Calculations with PET-OMAD-S in UPET 0.3.1 give the Poisson's ratio, elastic constant C44 and bulk modulus for the 16 crystals that contain germanium in the table below.

| crystal | Poisson's ratio | C44 (GPa) | bulk modulus (GPa) |
|---|---|---|---|
| Ge4PbTe2Se3 (R3m) | 0.37 | 9.1 | 39 |
| CsGeCl3 (R3m) | 0.20 | 11.4 | 11 |
| TaGeSnC (P3m1) | 0.39 | 22.8 | 107 |
| SrAgGe3 (I4mm) | 0.35 | 27.6 | 63 |
| SiGeO4 (I-4) | 0.11 | 32.4 | 26 |
| MgGeAs2 (I-42d) | 0.31 | 32.5 | 55 |
| Ge2SnSe2S (P3m1) | 0.27 | 37.9 | 46 |
| Si3Ge (P3m1) | 0.26 | 40.2 | 82 |
| Si2GeSn (P-4m2) | 0.27 | 46.2 | 66 |
| Si9Ge (I-4) | 0.26 | 61.5 | 86 |
| CaCo2Ge2 (I4/mmm) | 0.25 | 67.0 | 105 |
| HfPtGe (half-Heusler) | 0.33 | 73.4 | 157 |
| Hf2Ge (I4/mcm) | 0.25 | 82.5 | 122 |
| Mg3ZnGe2O8 (R-3m) | 0.27 | 88.2 | 171 |
| SiGe3Sn2N8 (R-3m) | 0.23 | 114.2 | 214 |
| MoSiGe (I4mm) | 0.20 | 142.5 | 186 |

There is a tendency for the elastic constant C44 and the bulk modulus to rise together: crystals with a higher elastic constant C44 usually have a higher bulk modulus. Ge2SnSe2S and TaGeSnC go against the tendency. Although the elastic constant C44 of Ge2SnSe2S is higher (37.9 GPa versus 22.8 GPa), its bulk modulus is lower than that of TaGeSnC (46 GPa versus 107 GPa).